This screening covered 11 crystals that contain germanium. Their formation energy and minimum direct gap were computed with r2SCAN in VASP and are collected in the table.

```
crystal     structure  formation energy (eV/atom)  minimum direct gap (eV)
Ge2Se3S            C2                     -0.3332                    2.269
TiGe2S2O4          P1                     -1.6701                    2.683
CdGeN2          I-42d                     -0.1194                    1.210
Ag2GePbSe4       Ama2                     -0.3508                    1.399
BaSrZrGeO6      F-43m                     -3.0793                    4.695
Zn2SiGeAs4         Pc                     -0.2458                    1.099
Si5Ge6Sn        P-4m2                      0.0542                    0.491
GeSnS4            I-4                     -0.4223                    2.607
BaSr2Ge3O9     P4/mmm                     -2.4375                    1.074
ZrHf2GeO8          P2                     -3.2882                    4.416
GeSn3Se4          R3m                     -0.3481                    0.231
```

Of all the crystals in the table, BaSrZrGeO6 has the largest minimum direct gap (4.695 eV) and GeSn3Se4 has the smallest minimum direct gap (0.231 eV). There is a general trend for the formation energy to fall as the minimum direct gap rises, although it does not hold for every crystal.

Compare Ge2Se3S and BaSr2Ge3O9. The minimum direct gap of Ge2Se3S (2.269 eV) is larger than that of BaSr2Ge3O9 (1.074 eV), but the formation energy of Ge2Se3S (-0.3332 eV/atom) is higher than that of BaSr2Ge3O9 (-2.4375 eV/atom). The tendency fails for CdGeN2 and GeSn3Se4 as well. Although CdGeN2 is the one with the larger minimum direct gap, at 1.210 eV versus 0.231 eV, its formation energy of -0.1194 eV/atom is higher than the -0.3481 eV/atom of GeSn3Se4. Some of the crystals considered here exist only on paper, and calculations like these do not show which of them can be made.